## Calculated volume per atom and density for crystals of space group I4/mcm

This table lists the volume per atom and density of 6 crystals of space group I4/mcm. The values were calculated with SevenNet-l3i5 in SevenNet. Unlike the other values, the mean atomic mass is not a result of the calculations. It is taken from the formula.

```
crystal  volume per atom (Å³)  density (g/cm³)  mean atomic mass (u)
InTlTe2                  34.8              6.9                   144
InTlSe2                  29.9              6.6                   119
InTlS2                   27.1              5.9                    96
Al2Cu                    14.9              4.4                    39
LuAlO3                   10.0              8.3                    50
ScAlO3                    9.6              4.1                    24
```

- The table spans values of the density from 4.1 g/cm³ to 8.3 g/cm³. The top value is found for LuAlO3. The bottom value is found for ScAlO3.
- When the density is higher, the mean atomic mass is usually higher too.
- The trend does not hold for LuAlO3 and InTlSe2. LuAlO3 has a density of 8.3 g/cm³, while InTlSe2 has 6.6 g/cm³. However, LuAlO3 has a mean atomic mass of 50 u, which is lower than the 119 u of InTlSe2.
- InTlSe2 has the heavier atoms of the two. Even so, it is the less dense crystal. Its volume per atom is 29.9 Å³, against 10.0 Å³ for LuAlO3. Since density is mass per volume, this difference in volume explains the result.
- The series InTlS2 5.9 g/cm³, InTlSe2 6.6 g/cm³, InTlTe2 6.9 g/cm³ follows one group of the periodic table downward. The density becomes larger at every step.